Calculated values of volume per atom and Poisson's ratio for crystals that contain iodine

For 9 crystals that contain iodine, the volume per atom and Poisson's ratio were calculated with vdW-DF-cx using SIESTA, and the results are given in the table.

```
crystal                    volume per atom (Å³)  Poisson's ratio
Mg2PI (R3m)                               30.52            0.357
Zn2IN (P3m1)                              19.77            0.330
Li4HI3 (Pm-3m)                            24.53            0.207
Li4H3I (Pm-3m)                            16.47            0.177
K5ICl4 (R-3m)                             33.67            0.266
MgI2 (CdI2 type)                          34.14            0.241
Cd2I3Cl (R-3m)                            33.53            0.278
CsSnI3 (cubic perovskite)                 48.10            0.288
YI (P-3m1)                                34.18            0.275
```

The highest Poisson's ratio in the table is found for Mg2PI (0.357), and the lowest Poisson's ratio for Li4H3I (0.177). A clear correlation between Poisson's ratio and volume per atom is not found in the present data.